Band gaps for a set of crystals of space group R-3m

Calculations with WC in ABINIT 10.8.3 were carried out for 10 crystals of space group R-3m. The table gives the resulting band gaps. All calculations start from geometries relaxed with PBEsol. The mean atomic mass is not a product of the calculations. It is fixed by the chemical formula. With WC, calculated band gaps usually fall short of the measured ones.

| crystal | band gap (eV) | mean atomic mass (u) |
|---|---|---|
| MgHgS2 | 1.544 | 72 |
| HfSnO4 | 2.273 | 60 |
| Ca2PI | 1.488 | 60 |
| Ca2PBr | 1.428 | 48 |
| Ca2PCl | 1.341 | 37 |
| V2CO | 0.000 | 32 |
| CaSi2 | 0.000 | 32 |
| MgZnO2 | 2.633 | 30 |
| Si5SnN8 | 2.460 | 27 |
| Al4C3 | 1.256 | 21 |

For Ca2PCl 1.341 eV, Ca2PBr 1.428 eV, Ca2PI 1.488 eV, which differ only by one element taken down its group, the band gap rises from each member to the next. The mean atomic mass and the band gap do not appear to be related in any clear way here.